Using VASP 6.6.1 and r2SCAN, we determined the outward shift of the neighbours and maximum gap near the Fermi level of 7 point defects in crystals that contain oxygen. The table summarizes these results.

```
crystal    crystal structure                                               defect  mean outward shift of neighbours (Å)  max. gap near the Fermi level (eV)
Mg2ZnO3               P2_1/m  O vacancy (next to 5 Mg and 1 Zn), cell of 23 atoms                                   0.0                                 2.6
MgZn3O4                 Amm2    Mg-on-Zn antisite (site 1 of 2), cell of 32 atoms                                   0.0                                 1.8
Mg4SiGeO8               P3m1           Mg vacancy (site 2 of 2), cell of 27 atoms                                   0.1                                 4.2
Mg2SiO4               spinel                         Mg vacancy, cell of 27 atoms                                   0.1                                 5.3
LuAl3O6                   R3           Al vacancy (site 2 of 3), cell of 39 atoms                                   0.2                                 5.4
MgZn5O6                 C222           Zn vacancy (site 3 of 3), cell of 23 atoms                                   0.3                                 1.5
MgZnO2                    Cm           Mg vacancy (site 1 of 2), cell of 35 atoms                                   0.3                                 2.4
```

The extremes of the maximum gap near the Fermi level were 5.4 eV for the Al vacancy in LuAl3O6 and 1.5 eV for the Zn vacancy in MgZn5O6. We found no systematic connection between the outward shift of the neighbours and the maximum gap near the Fermi level here. The mean maximum gap near the Fermi level was 2.1 eV among the 4 crystals that contain zinc and 5.0 eV among the others.